**Computed distance to the site's neighbours and change in volume per atom for point defects in crystals that contain nitrogen**

We ran CHGNet 0.3.0 calculations in the chgnet package for 18 point defects in crystals that contain nitrogen. The table shows the resulting distance to the site's neighbours and change in volume per atom.

| crystal | crystal structure | defect | mean distance to neighbours (Å) | change in volume (%) |
|---|---|---|---|---|
| Mg3BN3 | P6_3/mmc | Te-doped, cell of 42 atoms | 2.635 | 4.2 |
| YN | rock salt | 6.25% Sr | 2.589 | 1.4 |
| Zr3MoN4 | P-6m2 | Sn-doped, cell of 32 atoms | 2.458 | 0.9 |
| WN | WC type | 5.56% Sb | 2.405 | 1.5 |
| YSc2N3 | Immm | 16.7% C | 2.386 | 1.6 |
| HfTi3N4 | Cmmm | 16.7% Pb | 2.291 | 7.1 |
| AlGa2N3 | P3m1 | P-doped, cell of 48 atoms | 2.230 | 3.0 |
| WMo3N4 | P-3m1 | Ta-doped, cell of 32 atoms | 2.205 | 0.3 |
| Hf2Ti3NbN6 | C2/m | 8.33% C | 2.196 | 0.6 |
| CrWN2 | Pmm2 | 12.5% Ta | 2.181 | 0.7 |
| ScInN2 | P3m1 | Ge-doped, cell of 36 atoms | 2.141 | -0.7 |
| ScGa5N6 | R3 | O-doped, cell of 24 atoms | 2.078 | 1.0 |
| Ga5InN6 | Pm | 8.33% C | 1.972 | 1.3 |
| GaN | zinc blende | 6.25% Cr | 1.947 | 0.4 |
| Fe8CN | Fm-3m | 6.25% Ni | 1.885 | -0.9 |
| Ga2InN3 | P3m1 | Si-doped, cell of 24 atoms | 1.802 | -1.8 |
| SrFeNO2 | P4/mmm | 16.7% C | 1.801 | 0.5 |
| SiGeN2O | Cm | B-doped, cell of 30 atoms | 1.562 | -3.2 |

The largest change in volume per atom is found for HfTi3N4 with 16.7% Pb (7.1 %), the smallest change in volume per atom for B-doped SiGeN2O (-3.2 %). Crystals with a larger distance to the site's neighbours mostly have a larger change in volume per atom as well. Compare Ta-doped WMo3N4 and Ga5InN6 with 8.33% C. Ta-doped WMo3N4 has a larger distance to the site's neighbours (2.205 Å, against 1.972 Å for Ga5InN6 with 8.33% C), but a smaller change in volume per atom (0.3 %, against 1.3 %).